Let's start with the table. It has 7 point defects in crystals that contain silicon, and the outward shift of the neighbours, maximum shift of a host atom, maximum gap near the Fermi level and defect formation energy for each come from calculations with PBEsol in GPAW 26.7.0.

| crystal | crystal structure | defect | mean outward shift of neighbours (Å) | max. shift of a host atom (Å) | max. gap near the Fermi level (eV) | defect formation energy (eV) |
|---|---|---|---|---|---|---|
| MgSiN2 | I-42d | Si vacancy, cell of 31 atoms | 0.33 | 0.3 | 2.3 | 11.8 |
| Ge2SiN4 | P2_1/m | Si vacancy, cell of 27 atoms | 0.05 | 0.2 | 1.9 | 11.7 |
| SiGe3N4O2 | P1 | Si-on-Ge antisite (site 1 of 3), cell of 30 atoms | −0.10 | 0.2 | 3.2 | −2.6 |
| Si2GeN4 | P2_1/m | Ge-on-Si antisite (site 1 of 2), cell of 28 atoms | 0.08 | 0.1 | 3.5 | 2.5 |
| Si5GeN8 | Pm | Ge-on-Si antisite (site 2 of 5), cell of 28 atoms | 0.08 | 0.1 | 3.9 | 2.6 |
| SiGe | Cm | Si-on-Ge antisite (site 1 of 5), cell of 30 atoms | −0.04 | 0.0 | 0.4 | 0.0 |
| Si5Ge3 | Cm | Ge-on-Si antisite (site 1 of 5), cell of 32 atoms | 0.04 | 0.0 | 0.4 | 0.0 |

For defect formation energy, the two ends are the Si vacancy in MgSiN2 at 11.8 eV and the Si-on-Ge antisite in SiGe3N4O2 at −2.6 eV. So defect formation energy and outward shift of the neighbours tend to rise together, and a higher defect formation energy generally means a larger outward shift of the neighbours. Not every crystal fits, though. The Si vacancy in Ge2SiN4 has a defect formation energy of 11.7 eV against 2.5 eV for the Ge-on-Si antisite in Si2GeN4, but its outward shift of the neighbours, at 0.05 Å, is smaller than the 0.08 Å of the Ge-on-Si antisite in Si2GeN4. For the Si vacancy in MgSiN2 and the Si vacancy in Ge2SiN4 the defect formation energy hardly differs (11.8 eV and 11.7 eV), while the outward shift of the neighbours clearly does (0.33 Å and 0.05 Å). Here every defect is neutral, and the pure elements serve as the source and sink for the exchanged atoms.